# Calculated work function and density of states near the Fermi level for films that contain tellurium

The table below lists the work function and density of states near the Fermi level of 17 films that contain tellurium, calculated with PBE in GPAW.

| crystal | crystal structure | film | work function (eV) | DOS within 0.2 eV of the Fermi level (states/eV per atom) |
|---|---|---|---|---|
| IrTe2(001) | C2/m | 9.0 Å | 4.5 | 0.30 |
| NbTe2(010) | C2/m | 3.6 Å | 4.9 | 0.96 |
| NiPtTe2(10-10) | P-3m1 | 14.5 Å | 4.7 | 0.65 |
| In3Pb2Te5(110) | – | 11 Å, Pb at the surface | 4.0 | 0.38 |
| PdSbTe(001) | P2_13 | 10.0 Å | 4.5 | 0.42 |
| Zn2InTe3(001) | – | 9 Å, Zn at the surface | 4.4 | 0.34 |
| MnTe2(001) | Pa-3 | 13.4 Å | 4.6 | 0.56 |
| FeTe(10-10) | NiAs type | 3.6 Å | 4.5 | 0.97 |
| YTe(11-20) | NiAs type | 8.5 Å | 3.2 | 0.71 |
| Pd3Te4Cl2(10-10) | – | 11 Å, Cl at the surface | 6.0 | 0.33 |
| PdPtTe2(001) | C2/m | 20.3 Å | 4.8 | 0.56 |
| Nb4AlTe8(001) | F-43m | 11.2 Å | 4.7 | 0.48 |
| Ag5Te2Se3(110) | – | 10 Å, Te at the surface | 5.4 | 0.87 |
| Pt2Te3Se(10-10) | – | 14 Å, Se at the surface | 5.3 | 0.44 |
| PdTeSe(11-20) | P3m1 | 7.9 Å | 4.7 | 0.52 |
| CoNiTe4(10-10) | P-3m1 | 6.6 Å | 4.9 | 0.81 |
| AgSnTeSe(11-20) | R3m | 6.3 Å | 4.6 | 0.32 |

Of the crystals in the table, FeTe(10-10) has the highest density of states near the Fermi level (0.97 states/eV per atom) and IrTe2(001) the lowest density of states near the Fermi level (0.30 states/eV per atom). No clear trend links the density of states near the Fermi level to the work function in these results.